**Table of effective electron mass, mean nearest-neighbour distance and formation energy for crystals of four elements**

Listed here are the effective electron mass, mean nearest-neighbour distance and formation energy of 6 crystals of four elements, each value calculated with revPBE in the unnamed plane-wave code.

| crystal | electron mass (mₑ) | mean nearest-neighbour distance (Å) | formation energy (eV/atom) |
|---|---|---|---|
| Li3Al2GaO6 (C2/m) | 0.5 | 1.9974 | -2.297 |
| Li3AlGa2O6 (C2/m) | 0.4 | 2.0176 | -2.050 |
| TaAlPb2O6 (Fm-3m) | 0.3 | 2.1399 | -2.032 |
| Sr2ZrHfO6 (I4/m) | 0.7 | 2.2142 | -3.139 |
| BaHf2PbO6 (P4/mmm) | 0.7 | 2.2794 | -2.743 |
| BaZr2PbO6 (P4/mmm) | 0.7 | 2.2900 | -2.701 |

No crystal here has a mean nearest-neighbour distance above that of BaZr2PbO6 (2.2900 Å) or below that of Li3Al2GaO6 (1.9974 Å). In most pairs of crystals, the one with the larger mean nearest-neighbour distance also has the larger effective electron mass. One deviation concerns TaAlPb2O6 and Li3Al2GaO6: with 2.1399 Å against 1.9974 Å, TaAlPb2O6 has the larger mean nearest-neighbour distance, yet its effective electron mass, 0.3 mₑ, is smaller than the 0.5 mₑ of Li3Al2GaO6.